Below are 8 crystals that contain silver. The columns give their density and volume per atom. These values come from PBE calculations in the unnamed code. The column for mean atomic mass needs no calculation. It follows directly from the formula.

<table>
<tr><th>crystal</th><th>density (g/cm³)</th><th>volume per atom (Å³)</th><th>mean atomic mass (u)</th></tr>
<tr><td>Ag2Ir (R-3m)</td><td>13.8</td><td>16.3</td><td>136</td></tr>
<tr><td>CuAg4Au7 (P-1)</td><td>14.8</td><td>17.6</td><td>156</td></tr>
<tr><td>AgAs (rock salt)</td><td>7.5</td><td>20.2</td><td>91</td></tr>
<tr><td>Ag2Sb (Pnnm)</td><td>8.9</td><td>21.0</td><td>112</td></tr>
<tr><td>Zr4Ag (I4/mmm)</td><td>6.4</td><td>24.6</td><td>95</td></tr>
<tr><td>AgBi (P4/mmm)</td><td>10.6</td><td>24.9</td><td>158</td></tr>
<tr><td>RbAg4 (P6/mmm)</td><td>4.8</td><td>35.5</td><td>103</td></tr>
<tr><td>Rb2Ag3 (P6/mmm)</td><td>3.2</td><td>51.9</td><td>99</td></tr>
</table>

Of all crystals here, Rb2Ag3 has the largest volume per atom. Its value is 51.9 Å³. The smallest volume per atom is that of Ag2Ir, at 16.3 Å³. The volume per atom mostly falls as the density grows. A few crystals may break this pattern.

AgBi and AgAs go against this tendency. AgBi has the higher density, 10.6 g/cm³ against 7.5 g/cm³. Yet its volume per atom is larger, 24.9 Å³ against 20.2 Å³. Density is mean atomic mass over volume per atom. The atoms of AgBi take up more room than those of AgAs. But they are heavier on average, 158 u against 91 u. The higher mass wins. Hence AgBi is the denser crystal.